The table lists the layer spacing, mean nearest-neighbour distance and energy above the bulk of 15 sheets that contain tellurium, as calculated with PBE+D3(BJ) in CP2K.

```
crystal           form  layer spacing (Å)  mean nearest-neighbour distance (Å)  energy above the bulk (J/m²)
Sb2Te2S       3 layers               9.52                                 2.92                         0.870
Sb2Te2Se      3 layers               9.71                                 2.97                         0.717
LaTe3         2 layers              13.06                                 3.19                         0.601
Bi2Sb2Te3Se3  2 layers               9.76                                 2.96                         0.578
Sb4Te4SeS     2 layers               9.74                                 2.92                         0.546
Sb2TeSe2      2 layers               9.47                                 2.90                         0.512
GaSbTeSe2     2 layers               9.61                                 2.77                         0.501
Sb2Te3        2 layers              10.06                                 3.05                         0.493
BiSbTe3       3 layers              10.09                                 3.07                         0.487
BiTeCl        3 layers               6.18                                 2.99                         0.471
In3Te4        2 layers              13.39                                 2.95                         0.460
BiSb3Te2Se4   2 layers               9.61                                 2.87                         0.449
BiSbTe2Se     3 layers               9.92                                 3.02                         0.439
Al2TeSe       4 layers               8.29                                 2.55                         0.370
GaIn3Te2Se2   2 layers               8.60                                 2.67                         0.317
```

Crystals with a larger mean nearest-neighbour distance tend to have a larger layer spacing as well. The tendency does not hold for every pair. For BiTeCl, the mean nearest-neighbour distance is larger than for GaSbTeSe2 (2.99 Å and 2.77 Å), but the layer spacing is smaller (6.18 Å and 9.61 Å). A further exception is BiSbTe2Se. Its mean nearest-neighbour distance of 3.02 Å is larger than the 2.95 Å of In3Te4, yet its layer spacing, 9.92 Å, is smaller than that of In3Te4 (13.39 Å).